Below are density and volume per atom of 18 crystals of two elements. We calculated them with GPAW at the BLYP+D4 level.

| crystal | density (g/cm³) | volume per atom (Å³) |
|---|---|---|
| MgSi (P4/mmm) | 2.51 | 17.34 |
| MgB2 (P6/mmm) | 2.77 | 9.19 |
| SiC (wurtzite) | 3.22 | 10.35 |
| MnS (rock salt) | 4.71 | 15.32 |
| CdS (zinc blende) | 4.72 | 25.40 |
| SnSe (rock salt) | 5.53 | 29.67 |
| CdTe (zinc blende) | 5.74 | 34.71 |
| SnSe2 (CdI2 type) | 5.89 | 25.98 |
| GaN (wurtzite) | 5.92 | 11.75 |
| HfS2 (CdI2 type) | 6.04 | 22.25 |
| SbAs (R3m) | 6.27 | 26.03 |
| SnAs (rock salt) | 6.66 | 24.14 |
| SnO2 (rutile) | 6.78 | 12.31 |
| HgSe (zinc blende) | 7.65 | 30.33 |
| MoTe2 (P6_3/mmc) | 7.79 | 24.94 |
| WS2 (P6_3/mmc) | 7.82 | 17.55 |
| HfTe2 (CdI2 type) | 7.88 | 30.46 |
| HfN (rock salt) | 13.70 | 11.67 |

Knowing the volume per atom tells little about the density here. The density of a crystal is its mean atomic mass over its volume per atom. Take the mass in u and the volume in Å³. Then a factor of 1.6605 gives g/cm³. CdTe has the largest volume per atom here (34.71 Å³). MgB2 has the smallest (9.19 Å³).